For 10 crystals that contain lithium, the Debye temperature, elastic constant C13, longitudinal speed of sound and maximum zone-centre phonon frequency without LO shift were calculated with PBEsol in VASP 6.6.1. The results are given in the following table.

| crystal | structure | elastic Debye temperature (K) | C13 (GPa) | longitudinal speed of sound (km/s) | max. phonon at Γ, no LO shift (cm⁻¹) |
|---|---|---|---|---|---|
| Li2TaSbO6 | R-3 | 602.7 | 109.68 | 6.73 | 849.4 |
| LiInPt2 | P4/mmm | 287.7 | 124.62 | 4.13 | 384.1 |
| Li2MoGeO6 | R-3 | 732.9 | 108.57 | 7.93 | 858.4 |
| Li3Ga2 | R-3m | 423.8 | 7.05 | 4.98 | 407.1 |
| LiBiSe2 | R-3m | 224.0 | 24.80 | 3.37 | 230.1 |
| LiCoO2 | R-3m | 703.0 | 76.26 | 7.42 | 586.8 |
| LiTaO3 | R3c | 526.5 | 86.15 | 5.82 | 906.5 |
| LiAuSn | P6_3/mmc | 169.6 | 37.65 | 3.15 | 310.7 |
| NaLiTa2O6 | R32 | 505.7 | 96.18 | 6.02 | 929.1 |
| Li2Be2SbAs | P-6m2 | 372.8 | 12.23 | 4.83 | 643.1 |

The highest maximum zone-centre phonon frequency without LO shift in the table belongs to NaLiTa2O6 (929.1 cm⁻¹). The lowest belongs to LiBiSe2 (230.1 cm⁻¹). A tendency is apparent: where the longitudinal speed of sound is higher, the maximum zone-centre phonon frequency without LO shift is usually higher as well. This does not hold for LiCoO2 and LiTaO3. The longitudinal speed of sound is 7.42 km/s for LiCoO2 and 5.82 km/s for LiTaO3, whereas the maximum zone-centre phonon frequency without LO shift is 586.8 cm⁻¹ for LiCoO2 and 906.5 cm⁻¹ for LiTaO3, so that the maximum zone-centre phonon frequency without LO shift of LiCoO2 is lower. Averaged over the 5 crystals that contain oxygen, the maximum zone-centre phonon frequency without LO shift is 826.0 cm⁻¹. For the others, the average is 395.0 cm⁻¹.